## Comparing volume per atom, net spin moment per atom outside the frozen 4f shells and formation energy among crystals that contain boron

For 9 crystals that contain boron, the volume per atom, net spin moment per atom outside the frozen 4f shells and formation energy were computed with PBE. The program used was VASP. The table summarises the results. The mean atomic mass given in the table is not a result of the calculations. It follows directly from the chemical formula.

```json
[
  {"crystal": "ErFeB4", "structure": "Pbam", "volume per atom (Å³)": 9.28, "mean atomic mass (u)": 44, "net moment per atom, without frozen 4f (μB)": 0.00, "formation energy (eV/atom)": -0.642},
  {"crystal": "Dy2Ni3B6", "structure": "Cmmm", "volume per atom (Å³)": 10.53, "mean atomic mass (u)": 51, "net moment per atom, without frozen 4f (μB)": 0.00, "formation energy (eV/atom)": -0.573},
  {"crystal": "Tb2NiB10", "structure": "Pbam", "volume per atom (Å³)": 9.83, "mean atomic mass (u)": 37, "net moment per atom, without frozen 4f (μB)": 0.00, "formation energy (eV/atom)": -0.520},
  {"crystal": "Tb2TmCo7B2", "structure": "P6_3/mmc", "volume per atom (Å³)": 12.98, "mean atomic mass (u)": 77, "net moment per atom, without frozen 4f (μB)": 0.27, "formation energy (eV/atom)": -0.347},
  {"crystal": "SmMn2SiB", "structure": "Cmcm", "volume per atom (Å³)": 14.65, "mean atomic mass (u)": 60, "net moment per atom, without frozen 4f (μB)": 0.46, "formation energy (eV/atom)": -0.345},
  {"crystal": "Nd4Ni13B4", "structure": "Cmmm", "volume per atom (Å³)": 13.98, "mean atomic mass (u)": 66, "net moment per atom, without frozen 4f (μB)": 0.00, "formation energy (eV/atom)": -0.329},
  {"crystal": "Tb2Co21B6", "structure": "Fm-3m", "volume per atom (Å³)": 10.46, "mean atomic mass (u)": 56, "net moment per atom, without frozen 4f (μB)": 0.75, "formation energy (eV/atom)": -0.191},
  {"crystal": "Er2MnB2", "structure": "P4_2/mnm", "volume per atom (Å³)": 15.95, "mean atomic mass (u)": 82, "net moment per atom, without frozen 4f (μB)": 0.00, "formation energy (eV/atom)": -0.120},
  {"crystal": "Tm2Fe17B3", "structure": "R-3m", "volume per atom (Å³)": 12.32, "mean atomic mass (u)": 60, "net moment per atom, without frozen 4f (μB)": 1.56, "formation energy (eV/atom)": -0.095}
]
```

Of the crystals in the table, Er2MnB2 has the largest volume per atom, 15.95 Å³, and ErFeB4 has the smallest, 9.28 Å³. The table suggests a connection between mean atomic mass and volume per atom. Crystals with a higher mean atomic mass usually show a larger volume per atom as well. The tendency does not hold for every pair. Compare Tb2TmCo7B2 and SmMn2SiB: Tb2TmCo7B2 has the higher mean atomic mass (77 u against 60 u), while its volume per atom is smaller (12.98 Å³ against 14.65 Å³).